**Crystals of space group P2_1/m: lattice parameter b and mean nearest-neighbour distance**

For 11 crystals of space group P2_1/m, the table gives lattice parameter b and mean nearest-neighbour distance. The values come from PBE calculations that I run in CP2K 2026.2. The mean atomic mass is not a calculated result. It follows from the formula alone.

| crystal | b (Å) | mean atomic mass (u) | mean nearest-neighbour distance (Å) |
|---|---|---|---|
| NbMoS3 | 3.289 | 57 | 2.440 |
| Co2SeS | 3.314 | 57 | 2.207 |
| GeSn2N4 | 3.360 | 52 | 1.948 |
| CoNi2PtSi4 | 3.396 | 60 | 2.315 |
| Pd2SiGe | 3.534 | 78 | 2.483 |
| VCo2NiSi2 | 3.563 | 47 | 2.311 |
| YHO2 | 3.667 | 30 | 1.625 |
| Pt2SiGe | 3.687 | 123 | 2.463 |
| ZrTiSi2 | 3.721 | 49 | 2.553 |
| ZrGeO4 | 3.734 | 38 | 1.862 |
| NbWSi4 | 4.610 | 65 | 2.648 |

As a rule, though not a strict one, a crystal with a larger mean nearest-neighbour distance also has a higher mean atomic mass. ZrTiSi2 and CoNi2PtSi4 go against this: ZrTiSi2 has the larger mean nearest-neighbour distance (2.553 Å against 2.315 Å), yet its mean atomic mass is lower, 49 u against 60 u. Compare NbMoS3 and Pt2SiGe. Their mean nearest-neighbour distance is nearly equal, 2.440 Å against 2.463 Å, yet the mean atomic mass is 57 u for the one and 123 u for the other.